Band gaps of crystals of space group I-42d that contain sulfur from calculation

The following table reports calculated band gaps for 7 crystals of space group I-42d that contain sulfur, obtained with TASK in GPAW. The geometries underlying these results were relaxed with HSE06 in a preceding step. The mean atomic mass is included for reference and is fixed by the formula, independent of the calculations.

```
crystal  mean atomic mass (u)  band gap (eV)
GaCuS2                     49            1.8
ScAgS2                     54            2.6
ScCuS2                     43            1.6
AgGaS2                     60            2.4
SnS2                       61            3.2
CuInS2                     61            0.9
GeS2                       46            3.6
```

The largest band gap in the table belongs to GeS2 (3.6 eV) and the smallest band gap to CuInS2 (0.9 eV). We find no evident connection between the mean atomic mass and the band gap for this set of crystals. Separating the 3 crystals that contain copper from the rest gives mean values of the band gap of 1.4 eV and 3.0 eV, respectively.